### Computed density and volume per atom of crystals that contain gallium

For 10 crystals that contain gallium, the table gives density and volume per atom. The values come from GFN1-xTB calculations run in tblite. The mean atomic mass is not a calculated result. It follows from the formula. Such calculations leave open whether all of these crystals can be made, since some exist only on paper.

```
crystal            mean atomic mass (u)  density (g/cm³)  volume per atom (Å³)
GaB3P2N2 (P-6m2)                   24.0             2.95                  13.5
AlGa3O6 (Cm)                       33.2             4.96                  11.1
AlGa3O6 (R-3)                      33.2             5.34                  10.3
Al2Ga2AsP2N (Cm)                   43.0             3.71                  19.3
GaAl3As4 (Pmm2)                    56.3             4.20                  22.2
Ga2In5P7 (R3m)                     66.5             4.38                  25.2
Ga3In4As2P5 (R3m)                  69.5             4.70                  24.6
Ga5InAs6 (Pmm2)                    76.1             5.23                  24.2
Ga4SbAs3 (P3m1)                    78.2             5.13                  25.3
Ga7Sb2As5 (R3m)                    79.0             5.15                  25.5
```

On the whole, volume per atom follows mean atomic mass: where the mean atomic mass is higher, the volume per atom tends to be larger. Compare Ga5InAs6 with Ga2In5P7. Ga5InAs6 has the higher mean atomic mass, 76.1 u against 66.5 u, and still its volume per atom of 24.2 Å³ is smaller than the 25.2 Å³ of Ga2In5P7. Ga7Sb2As5 and AlGa3O6 (R-3) mark the two ends of the range in volume per atom, with 25.5 Å³ and 10.3 Å³. Split by whether they contain arsenic, the crystals differ in mean volume per atom: 23.5 Å³ for those 6, 15.0 Å³ for the others.